The following data cover 10 films with (111) faces that contain tin. For each crystal they give the surface energy, band gap and mean nearest-neighbour distance, calculated with r2SCAN in VASP.

| crystal | crystal structure | film | surface energy (J/m²) | band gap (eV) | mean nearest-neighbour distance (Å) |
|---|---|---|---|---|---|
| YSn3(111) | Cu3Au type | 13.4 Å | 0.440 | 0.0 | 3.14 |
| Ni3Sn(111) | Cu3Au type | 4.2 Å | 1.493 | 0.0 | 2.47 |
| Cs2SnBr6(111) | Fm-3m | 18.7 Å | 0.080 | 2.0 | 2.90 |
| Cs2SnI6(111) | Fm-3m | 6.7 Å | 0.065 | 1.0 | 3.13 |
| Rb2SnCl6(111) | Fm-3m | 11.7 Å | 0.085 | 3.3 | 2.68 |
| Pd3Sn(111) | Cu3Au type | 13.8 Å | 1.291 | 0.0 | 2.80 |
| Cs2SnCl6(111) | Fm-3m | 11.9 Å | 0.085 | 3.4 | 2.72 |
| Sn(111) | fcc | 8.2 Å | 0.284 | 0.0 | 3.15 |
| Rb2SnBr6(111) | Fm-3m | 6.1 Å | 0.075 | 2.2 | 2.83 |
| Mg2Sn(111) | antifluorite | 11.7 Å | 0.508 | 0.5 | 2.88 |

Where the band gap is larger, the surface energy is usually lower. The trend does not hold for Cs2SnCl6(111) relative to Cs2SnI6(111). The band gap is larger for Cs2SnCl6(111) (3.4 eV) than for Cs2SnI6(111) (1.0 eV). The surface energy of Cs2SnCl6(111) (0.085 J/m²) is nonetheless higher than that of Cs2SnI6(111) (0.065 J/m²). The 3 crystals that contain caesium have a mean band gap of 2.1 eV. The remaining crystals average 0.9 eV.